In the table that follows, 9 tin vacancies in crystals that contain carbon are listed together with their defect formation energy, maximum shift of a host atom and outward shift of the neighbours. These values were not measured but calculated, with r2SCAN in VASP 6.6.1.

```
crystal,crystal structure,defect,defect formation energy (eV),max. shift of a host atom (Å),mean outward shift of neighbours (Å)
Si5Ge4Sn3C4,P3m1,"Sn vacancy (next to 3 C), cell of 47 atoms",1.76,2.45,-0.2
Ge2Sn5C3,P3m1,"Sn vacancy (site 5 of 5), cell of 29 atoms",-0.10,2.33,-0.1
Si4GeSn2C5,P3m1,"Sn vacancy (site 2 of 2), cell of 35 atoms",3.60,0.56,0.1
Si3Ge2Sn3C4,Cm,"Sn vacancy (next to 4 C), cell of 35 atoms",2.49,0.35,0.3
SnC,P6_3mc,"Sn vacancy (site 1 of 2), cell of 31 atoms",7.40,0.22,0.2
SiSnC2,P-4m2,"Sn vacancy, cell of 31 atoms",5.30,0.20,0.0
Si2GeSnC2,I-4m2,"Sn vacancy, cell of 29 atoms",3.21,0.16,0.2
Hf2SnC,P6_3/mmc,"Sn vacancy, cell of 31 atoms",2.25,0.06,0.0
Zr2SnC,P6_3/mmc,"Sn vacancy, cell of 31 atoms",2.35,0.06,0.0
```

Among the crystals of the table, the Sn vacancy in SnC had the highest defect formation energy, at 7.40 eV, and the Sn vacancy in Ge2Sn5C3 the lowest, at -0.10 eV. In most cases, a crystal with a higher defect formation energy than another also had a larger outward shift of the neighbours. This did not hold for the Sn vacancy in SiSnC2 and the Sn vacancy in Si3Ge2Sn3C4. The defect formation energy of the Sn vacancy in SiSnC2 was higher (5.30 eV against 2.49 eV), while its outward shift of the neighbours was smaller (0.0 Å against 0.3 Å). Splitting the table into the 5 crystals that contain germanium and the rest gave mean values of the defect formation energy of 2.19 eV and 4.33 eV, respectively.

Only neutral defects were considered, with energies defined for exchange of atoms with the pure elements.